### Calculated maximum atomic spin moment, gap between filled and empty levels and outward shift of the neighbours for point defects in crystals that contain oxygen

Listed below are 20 point defects in crystals that contain oxygen together with their maximum atomic spin moment, gap between filled and empty levels and outward shift of the neighbours, as obtained from calculations with PBEsol in VASP 6.6.1.

```
crystal,crystal structure,defect,max. spin moment of an atom (μB),gap between filled and empty levels (eV),mean outward shift of neighbours (Å)
Si3SnO8,C2,"Si vacancy (site 2 of 2), cell of 23 atoms",0.8,0.84,-0.22
TiSi2O6,C222,"Ti vacancy, cell of 35 atoms",0.7,0.23,-0.11
Hf3GeO8,P-4m2,"Hf vacancy (site 1 of 2), cell of 23 atoms",0.7,0.02,-0.10
MnAl2O4,spinel,"O vacancy, cell of 27 atoms",4.3,1.14,-0.08
CO2,P4_12_12,"C vacancy, cell of 23 atoms",0.7,0.13,0.05
LiGaSiO4,C2/m,"Li vacancy, cell of 27 atoms",0.1,0.00,0.05
LiMgVO4,Cmcm,"V vacancy, cell of 27 atoms",1.1,0.14,0.07
TiMnO3,R3c,"Mn-on-Ti antisite, cell of 40 atoms",4.1,0.09,0.07
Al2SiO5,Pnma,"Al vacancy (4-fold site), cell of 31 atoms",0.6,0.09,0.10
Ba3Mn2O8,R-3m,"Ba vacancy (6-fold site), cell of 25 atoms",1.5,0.00,0.11
MgAlInO4,R3m,"Mg-on-Al antisite, cell of 28 atoms",0.1,0.00,0.12
AlInO3,Cm,"In vacancy (4-fold site), cell of 29 atoms",0.6,0.04,0.13
BaTiO3,Amm2,"Ti vacancy, cell of 29 atoms",0.4,0.00,0.20
MgZnCd2O4,Pm,"Cd vacancy (site 1 of 2), cell of 31 atoms",0.2,0.00,0.20
HfSnO4,Cmmm,"Sn vacancy, +3% biaxial strain in the (001) plane, cell of 23 atoms",0.6,0.00,0.22
Y2ScAlO6,R-3,"Y vacancy, cell of 39 atoms",0.3,0.00,0.22
ScAlGaInO6,R3,"Ga vacancy, cell of 39 atoms",0.4,0.02,0.23
MgZnO2,Pmc2_1,"Mg vacancy, cell of 31 atoms",0.3,0.00,0.25
Y2TaNbO8,P2,"Y vacancy (site 2 of 2), cell of 23 atoms",0.1,0.00,0.25
ZnBe3O4,I-42m,"Be vacancy (site 2 of 2), +0.5% biaxial strain in the (001) plane, cell of 39 atoms",0.2,0.00,0.29
```

The data suggest an inverse link between gap between filled and empty levels and outward shift of the neighbours, in the sense that a smaller outward shift of the neighbours is mostly found together with a larger gap between filled and empty levels. Against this tendency, the In vacancy in AlInO3 has a larger gap between filled and empty levels than the Li vacancy in LiGaSiO4 (0.04 eV and 0.00 eV) but a larger outward shift of the neighbours (0.13 Å and 0.05 Å).